Using WC as implemented in SIESTA, the minimum direct gaps were calculated for 13 crystals of space group P4/mmm that contain oxygen. The results are shown below. A relaxation with PBEsol preceded these calculations and provided the crystal structures. Unlike the other columns, the mean atomic mass comes straight from the formula and not from the calculations.

```
crystal,minimum direct gap (eV),mean atomic mass (u)
BaZrSeO2,1.95,68
TiSnPb2O6,1.80,68
BaZr2PbO6,3.40,62
Ba2HfTiO6,2.38,60
Sr2HfSnO6,2.88,57
Ti2SnPbO6,1.23,52
Sr2HfTiO6,2.12,50
La2YAlO6,1.74,49
La2ScAlO6,2.87,45
Sr2TiSnO6,2.34,44
Sr2ZrTiO6,2.10,41
SrSc2ZrO6,1.38,36
SrZrAl2O6,2.30,33
```

The minimum direct gap does not follow the mean atomic mass in any clear way for these crystals. Looking down the minimum direct gap column, the largest value belongs to BaZr2PbO6 (3.40 eV) and the smallest to Ti2SnPbO6 (1.23 eV).